## Lattice parameter a and density in a set of crystals with the cubic perovskite structure that contain sulfur

What follows is a table of 9 crystals with the cubic perovskite structure that contain sulfur with their lattice parameter a and density. None of the values is measured. All were calculated at the r2SCAN level using VASP.

\begin{tabular}{lrr}
\hline
crystal & a (Å) & density (g/cm³) \\
\hline
KNbS3 & 4.85 & 3.3 \\
SrGeS3 & 4.78 & 3.9 \\
SrSnS3 & 5.00 & 4.0 \\
LaAlS3 & 4.66 & 4.3 \\
CsNbS3 & 4.93 & 4.5 \\
KTaS3 & 4.84 & 4.6 \\
TiPbS3 & 4.76 & 5.4 \\
VPbS3 & 4.65 & 5.8 \\
HfPbS3 & 4.94 & 6.6 \\
\hline
\end{tabular}

Knowing the density of a crystal in this table tells us little about its lattice parameter a. If we separate out the 3 crystals that contain lead, their mean density is 5.9 g/cm³, against 4.1 g/cm³ for the rest. The density spans from 3.3 g/cm³ for KNbS3 up to 6.6 g/cm³ for HfPbS3.